Below are 6 elemental crystals. Their elastic constant C11, heat capacity at 300 K and estimated Vickers hardness come from PET-OMAD-S calculations run in UPET.

```
crystal        C11 (GPa)  isobaric heat capacity at 300 K (J/(K·mol of atoms))  estimated Vickers hardness (GPa)
Si (diamond)         137                                                    20                              7.66
Sn (diamond)          58                                                    24                              2.79
Ge (diamond)         102                                                    23                              5.95
C (P6_3/mmc)        1122                                                     7                             74.19
C (diamond)          960                                                     7                             71.13
Si (P6_3/mmc)        158                                                    20                              7.52
```

On the whole, the heat capacity at 300 K falls as the elastic constant C11 rises: where the elastic constant C11 is higher, the heat capacity at 300 K tends to be lower. No crystal here has an elastic constant C11 above that of C (P6_3/mmc), which is 1122 GPa, and none has one below that of Sn, which is 58 GPa.